This table covers 13 crystals of 5 elements. It shows the Young's modulus, longitudinal speed of sound and band gap of each. The values were computed with HSE06, using the unnamed code.

| crystal | structure | Young's modulus (GPa) | longitudinal speed of sound (km/s) | band gap (eV) |
|---|---|---|---|---|
| BaSrZrPdO6 | F-43m | 255.15 | 6.89 | 3.04 |
| AlB2SbAsP | Cm | 187.91 | 6.90 | 0.99 |
| Ga4Cu2P2SeS3 | C2 | 104.83 | 5.47 | 1.48 |
| Ga2CuPSeS | C222_1 | 101.70 | 5.27 | 1.46 |
| BaSrAgSbO6 | I-4 | 93.70 | 4.99 | 2.24 |
| MgZnSi2Sb2As2 | C2 | 81.74 | 4.83 | 1.12 |
| MgCu2SiSe2S2 | Fmm2 | 73.84 | 5.08 | 2.40 |
| Ga2CuAgTeSe3 | P1 | 62.48 | 3.95 | 1.27 |
| BaSrCa2Sb2O | Imm2 | 61.05 | 3.97 | 1.35 |
| Ga2CuAgTe2Se2 | C2 | 59.75 | 3.80 | 1.18 |
| Ga2CuAgTe3Se | P1 | 59.23 | 3.73 | 1.21 |
| BaSr2CaSb2O | I4mm | 58.86 | 3.83 | 1.51 |
| Ba2SrCaLi4Bi4 | C2/m | 56.22 | 3.28 | 0.79 |

The highest longitudinal speed of sound belongs to AlB2SbAsP, with 6.90 km/s. The lowest belongs to Ba2SrCaLi4Bi4, with 3.28 km/s. Crystals with a higher Young's modulus mostly have a higher longitudinal speed of sound as well. This is a tendency, not a strict rule. BaSrZrPdO6 and AlB2SbAsP go against this tendency. BaSrZrPdO6 has the higher Young's modulus, 255.15 GPa against 187.91 GPa. Yet its longitudinal speed of sound is lower, 6.89 km/s against 6.90 km/s. Not all of these crystals are known to be makeable. Calculations like these cannot decide that. Some exist only on paper.